### Table of Fermi velocity and density of states near the Fermi level for crystals of two elements

Here are 11 crystals of two elements with their Fermi velocity and density of states near the Fermi level. The values come from MS2 calculations run in GPAW. The crystal structures were relaxed with r2SCAN beforehand. Mean atomic mass comes from the formula alone, not from the calculations.

\begin{tabular}{lrrrr}
\hline
crystal & structure & mean Fermi velocity (×10⁵ m/s) & DOS within 0.2 eV of the Fermi level (states/eV per atom) & mean atomic mass (u) \\
\hline
Hf3Cu & Cu3Au type & 2.423 & 1.346 & 150 \\
TaCu & P4/nmm & 3.209 & 0.894 & 122 \\
VRu & Imma & 3.788 & 0.870 & 76 \\
VB2 & P6/mmm & 5.054 & 0.394 & 24 \\
TlSe & P6\_3/mmc & 5.585 & 0.509 & 142 \\
NbS & WC type & 5.760 & 0.632 & 62 \\
NbP & rock salt & 6.778 & 0.744 & 62 \\
AlW & Cmmm & 6.994 & 0.446 & 105 \\
TlSe & rock salt & 7.823 & 0.551 & 142 \\
NbC & rock salt & 8.312 & 0.356 & 52 \\
HfC2 & P6/mmm & 9.007 & 0.265 & 68 \\
\hline
\end{tabular}

The highest Fermi velocity belongs to HfC2 (9.007 ×10⁵ m/s), the lowest to Hf3Cu (2.423 ×10⁵ m/s). On the whole, density of states near the Fermi level goes down as Fermi velocity goes up: where the Fermi velocity is higher, the density of states near the Fermi level tends to be lower. NbP and VB2 go against this. NbP has the higher Fermi velocity of the two (6.778 ×10⁵ m/s against 5.054 ×10⁵ m/s), yet its density of states near the Fermi level is higher: 0.744 states/eV per atom against 0.394 states/eV per atom.